The table contains 12 crystals of space group Imm2 that contain sulfur. For each crystal it shows the lattice parameter a and effective hole mass, calculated with r2SCAN in the unnamed plane-wave code.

\begin{tabular}{lrr}
\hline
crystal & a (Å) & hole mass (mₑ) \\
\hline
ZnCdHgS3 & 4.02 & 0.30 \\
Mg2ZnCd2S5 & 4.02 & 0.60 \\
MgZn4S3O2 & 3.61 & 0.55 \\
Mg2Zn2CdS5 & 3.94 & 0.67 \\
Cd5TeSe3S & 4.37 & 0.27 \\
Zn3TeSeS & 4.06 & 0.29 \\
Zn3SeS2 & 3.88 & 0.38 \\
BeHg2S3 & 3.84 & 0.30 \\
MgZn4S4O & 3.72 & 0.59 \\
CdHg2S3 & 4.19 & 0.12 \\
ScGa2InS6 & 3.85 & 0.38 \\
Cd3TeSeS & 4.39 & 0.25 \\
\hline
\end{tabular}

The effective hole mass is largest for Mg2Zn2CdS5, at 0.67 mₑ, and smallest for CdHg2S3, at 0.12 mₑ. As a rule of thumb for this table, the larger the effective hole mass, the smaller the lattice parameter a. Not every pair of crystals follows it. Compare Mg2ZnCd2S5 and BeHg2S3. Mg2ZnCd2S5 has the larger effective hole mass, 0.60 mₑ against 0.30 mₑ. Its lattice parameter a, however, is larger: 4.02 Å against 3.84 Å. For the 4 crystals that contain magnesium, the mean effective hole mass is 0.60 mₑ, compared with 0.29 mₑ for the others.